I calculated the outward shift of the neighbours, maximum shift of a host atom and defect formation energy of 8 point defects in crystals that contain antimony with PBEsol, using Quantum ESPRESSO, and the values are collected in the table below.

<table>
<tr><th>crystal</th><th>crystal structure</th><th>defect</th><th>mean outward shift of neighbours (Å)</th><th>max. shift of a host atom (Å)</th><th>defect formation energy (eV)</th></tr>
<tr><td>Ga2SbP</td><td>P3m1</td><td>P vacancy, cell of 35 atoms</td><td>−0.6</td><td>2.2</td><td>1.630</td></tr>
<tr><td>GaAlSb2</td><td>Pm</td><td>Sb vacancy (site 3 of 6), cell of 23 atoms</td><td>−0.3</td><td>0.8</td><td>3.133</td></tr>
<tr><td>Ga5SbAs4</td><td>R3m</td><td>As vacancy (site 4 of 4), cell of 29 atoms</td><td>−0.4</td><td>0.5</td><td>2.863</td></tr>
<tr><td>Ge2Sb2Te5</td><td>Cm</td><td>Ge vacancy (site 1 of 2), cell of 35 atoms</td><td>−0.1</td><td>0.4</td><td>0.752</td></tr>
<tr><td>Al4SbAs3</td><td>P3m1</td><td>Al vacancy (site 1 of 4), cell of 31 atoms</td><td>−0.2</td><td>0.2</td><td>3.326</td></tr>
<tr><td>InPd2Sb</td><td>P4/mmm</td><td>Pd-on-In antisite, cell of 32 atoms</td><td>0.1</td><td>0.2</td><td>0.125</td></tr>
<tr><td>Al3In3Sb4P2</td><td>P3m1</td><td>Al-on-In antisite (site 1 of 3), cell of 36 atoms</td><td>−0.1</td><td>0.2</td><td>−0.216</td></tr>
<tr><td>MgSb2O6</td><td>P4_2/mnm</td><td>Mg vacancy, cell of 35 atoms</td><td>0.0</td><td>0.1</td><td>9.942</td></tr>
</table>

Where the outward shift of the neighbours is larger, the maximum shift of a host atom is mostly smaller. I'd point out the Ge vacancy in Ge2Sb2Te5 and the Al vacancy in Al4SbAs3 as a counterexample. The Ge vacancy in Ge2Sb2Te5 has an outward shift of the neighbours of −0.1 Å and the Al vacancy in Al4SbAs3 one of −0.2 Å, while their maximum shifts of a host atom are 0.4 Å and 0.2 Å, so the maximum shift of a host atom of the Ge vacancy in Ge2Sb2Te5 is larger. Of all the crystals here, the Pd-on-In antisite in InPd2Sb has the largest outward shift of the neighbours, 0.1 Å, and the P vacancy in Ga2SbP the smallest outward shift of the neighbours, −0.6 Å.